For 15 titanium-doped crystals, the distance to the site's neighbours and change in volume per atom were computed with PBEsol. The program used was VASP. The table summarises the results.

```
crystal     crystal structure                                                                defect  mean distance to neighbours (Å)  change in volume (%)
ZrHf3O8                 P-42m                                            Ti-doped, cell of 24 atoms                             1.88                −1.435
SiGeO4                   Cmmm  Ti-doped, −2.25% biaxial strain in the (001) plane, cell of 24 atoms                             1.90                 0.781
Al2GaInO6               P-3m1                                            Ti-doped, cell of 40 atoms                             1.93                 1.854
Li2TaSbO6                  R3                                            Ti-doped, cell of 40 atoms                             1.97                −0.482
Al2GaInN4               P-42m                                            Ti-doped, cell of 32 atoms                             1.99                 0.826
ScBiO3                    R3c                                            Ti-doped, cell of 30 atoms                             2.02                −1.771
Sc2SO2               P6_3/mmc                                            Ti-doped, cell of 30 atoms                             2.05                −0.843
Sc2AlN3                  Immm                                            Ti-doped, cell of 30 atoms                             2.12                −1.578
LiCrS2                   C2/m                                            Ti-doped, cell of 32 atoms                             2.43                 0.078
Al5As2P3                  R3m                                            Ti-doped, cell of 30 atoms                             2.45                 0.426
NbP                    I4_1md                                            Ti-doped, cell of 36 atoms                             2.50                −0.177
ZrBeB                   P-6m2                                            Ti-doped, cell of 24 atoms                             2.56                −1.922
In2CuAgTe4                I-4                                            Ti-doped, cell of 32 atoms                             2.67                −0.908
VZn3               Cu3Au type                                            Ti-doped, cell of 32 atoms                             2.70                 0.917
YScGaAu                 P-43m                                            Ti-doped, cell of 32 atoms                             2.74                −1.704
```

Among these crystals, the distance to the site's neighbours is largest for Ti-doped YScGaAu and smallest for Ti-doped ZrHf3O8, with values of 2.74 Å and 1.88 Å respectively. Knowing the distance to the site's neighbours of a crystal in this table does not allow a reliable guess at its change in volume per atom. If we separate the 6 crystals that contain oxygen from the rest, we find an average distance to the site's neighbours of 1.96 Å for this group and 2.46 Å for the remaining crystals.